# A comparison of mean nearest-neighbour distance and density in crystals of space group Pm-3m that contain boron

In the following table, 9 crystals of space group Pm-3m that contain boron are compared by their mean nearest-neighbour distance and density. These values come from calculations with PBE in SIESTA.

```
crystal,mean nearest-neighbour distance (Å),density (g/cm³)
CaB6,1.882,2.39
Sc3InB,2.542,4.18
LaPd3B,2.393,9.02
Ga3InB,2.459,5.94
LaB6,1.867,4.64
Li3InB,2.364,2.92
SrB6,1.903,3.40
Mg3InB,2.522,3.26
YB6,1.836,3.65
```

Sc3InB has the largest mean nearest-neighbour distance in the table (2.542 Å), while the smallest mean nearest-neighbour distance belongs to YB6 (1.836 Å). The mean nearest-neighbour distance and the density do not seem to be related in any clear way for these crystals.